Crystals that contain oxygen, calculated band gap and mean nearest-neighbour distance

The table lists the band gap and mean nearest-neighbour distance of 10 crystals that contain oxygen, calculated with PBEsol in VASP. The mean atomic mass is not a calculated result but follows from the formula.

| crystal | band gap (eV) | mean atomic mass (u) | mean nearest-neighbour distance (Å) |
|---|---|---|---|
| Sr2ZrHfO6 (Cm) | 3.56 | 54 | 2.166 |
| ZrHfTiSiO8 (P2) | 2.67 | 39 | 1.879 |
| NbPO5 (Pnma) | 2.36 | 29 | 1.636 |
| Ba2ZrHfAg4O8 (P-1) | 2.05 | 69 | 2.102 |
| Sr2SiGeO6 (P4/mmm) | 1.20 | 37 | 1.993 |
| LiCo2AuO4 (C2/m) | 0.38 | 48 | 1.909 |
| Ag2GePbO4 (P-6m2) | 0.19 | 70 | 2.071 |
| HgO (P6_3mc) | 0.00 | 108 | 2.230 |
| KBa2Bi3O9 (P-3m1) | 0.00 | 72 | 2.306 |
| CdTiO3 (cubic perovskite) | 0.00 | 42 | 2.079 |

Where the mean nearest-neighbour distance is larger, the mean atomic mass is usually higher as well. The tendency does not hold for Sr2ZrHfO6 and Ag2GePbO4. Although Sr2ZrHfO6 has the larger mean nearest-neighbour distance, 2.166 Å compared with 2.071 Å, its mean atomic mass of 54 u is lower than the 70 u of Ag2GePbO4. KBa2Bi3O9 shows the largest mean nearest-neighbour distance, 2.306 Å, while NbPO5 shows the smallest mean nearest-neighbour distance, 1.636 Å.